The table lists the effective electron mass and Debye temperature of 13 crystals that contain cadmium, calculated with r2SCAN in GPAW. Unlike the other columns, the mean atomic mass was fixed by the formula alone.

| crystal | structure | mean atomic mass (u) | electron mass (mₑ) | elastic Debye temperature (K) |
|---|---|---|---|---|
| CdTe | zinc blende | 120.0 | 0.09 | 163 |
| ZnCdTe2 | P-4m2 | 108.2 | 0.10 | 193 |
| ZnCdTe2 | P3m1 | 108.2 | 0.11 | 189 |
| ZnCd3Te3S | Amm2 | 102.2 | 0.11 | 183 |
| Cd4Te2SeS | Pm | 102.0 | 0.10 | 178 |
| CsCdBr3 | cubic perovskite | 97.0 | 0.19 | 178 |
| In2CdSe4 | I-4 | 94.0 | 0.15 | 185 |
| Cd4TeSeS2 | Amm2 | 90.0 | 0.11 | 191 |
| Cd2SeS | R3m | 84.0 | 0.12 | 198 |
| ZnCdSe2 | P3m1 | 83.9 | 0.11 | 219 |
| Ga2CdSiAs4 | I-42m | 72.5 | 0.06 | 327 |
| ZnCdSeS | P3m1 | 72.2 | 0.14 | 244 |
| CdZnS2 | P-4m2 | 60.5 | 0.17 | 278 |

As a tendency, crystals with a higher mean atomic mass showed a lower Debye temperature. One exception was ZnCdTe2 (P-4m2): its mean atomic mass was higher than that of CsCdBr3 (108.2 u against 97.0 u), yet its Debye temperature was higher (193 K against 178 K). Across the table, the 6 crystals that contain tellurium had a mean Debye temperature of 183 K, and the others one of 233 K.